### Crystals that contain cadmium: isotopically pure lattice thermal conductivity at 300 K, density and mean nearest-neighbour distance

None of the values in this table are measured. The isotopically pure lattice thermal conductivity at 300 K, density and mean nearest-neighbour distance of these 10 crystals that contain cadmium come from r2SCAN calculations carried out in VASP 6.6.1.

```
crystal    structure  lattice thermal conductivity at 300 K, single isotopes (W/(m K))  density (g/cm³)  mean nearest-neighbour distance (Å)
In2CdO4       spinel                                                              17.1            6.875                                2.193
MgCdO2         I-42d                                                              14.3            5.040                                2.028
CdO2            Pa-3                                                              10.2            6.331                                1.770
Mg3CdSe4       P-43m                                                               9.8            3.879                                2.582
Zn2CdSe2S       Imm2                                                               9.4            5.090                                2.410
Mg3Cd2O5        Immm                                                               8.4            5.753                                2.135
MgCdO2          Pmmn                                                               6.8            6.195                                2.143
MgCd2Te3        P3m1                                                               5.5            5.036                                2.818
MgCdTe2        I-42d                                                               5.4            4.717                                2.807
KLiCdTe2       I-4m2                                                               0.7            4.355                                3.052
```

The isotopically pure lattice thermal conductivity at 300 K runs from 0.7 W/(m K) for KLiCdTe2 up to 17.1 W/(m K) for In2CdO4. Here mean nearest-neighbour distance and isotopically pure lattice thermal conductivity at 300 K tend to go in opposite directions: where the mean nearest-neighbour distance is larger, the isotopically pure lattice thermal conductivity at 300 K is mostly lower.

Mg3CdSe4 and MgCdO2 (Pmmn) run against this: Mg3CdSe4 has the larger mean nearest-neighbour distance (2.582 Å against 2.143 Å), yet its isotopically pure lattice thermal conductivity at 300 K is higher (9.8 W/(m K) against 6.8 W/(m K)). In2CdO4 and CdO2 form another exception. In2CdO4 has the larger mean nearest-neighbour distance (2.193 Å against 1.770 Å), yet its isotopically pure lattice thermal conductivity at 300 K is higher, with 17.1 W/(m K) compared with 10.2 W/(m K) for CdO2. Among the crystals that contain tellurium, of which there are 3, the isotopically pure lattice thermal conductivity at 300 K averages 3.9 W/(m K). The rest of the table averages 10.9 W/(m K).